The table below lists the mean nearest-neighbour distance and band gap of 10 crystals that contain gallium, all calculated with r2SCAN+D4 in the unnamed code.

| crystal | structure | mean nearest-neighbour distance (Å) | band gap (eV) |
|---|---|---|---|
| LiGaSeS | I2_12_12_1 | 2.35 | 3.20 |
| Mg2GaAgS4 | I-42m | 2.35 | 2.67 |
| GaIn2Sb3 | P3m1 | 2.74 | 0.00 |
| AlGa3As2P2 | R3m | 2.38 | 1.63 |
| AlGaO3 | R32 | 1.89 | 5.05 |
| AlGa2Cd3Bi3Te3 | Cc | 2.73 | 0.00 |
| MgZnGaAgS4 | I-4 | 2.34 | 2.46 |
| Ga2In3As2P3 | R3m | 2.49 | 0.55 |
| Ga3InTe4 | P3m1 | 2.62 | 0.74 |
| AlGaCu2S4 | I-4 | 2.27 | 1.77 |

As a broad tendency, the crystals with the larger mean nearest-neighbour distance are those with the smaller band gap, but the tendency admits exceptions. Compare LiGaSeS with AlGaCu2S4. The mean nearest-neighbour distance is 2.35 Å for LiGaSeS and 2.27 Å for AlGaCu2S4, so that of LiGaSeS is larger. Even so, the band gap of LiGaSeS, 3.20 eV, is larger than that of AlGaCu2S4, 1.77 eV. The mean nearest-neighbour distance spans a range from 1.89 Å for AlGaO3 up to 2.74 Å for GaIn2Sb3.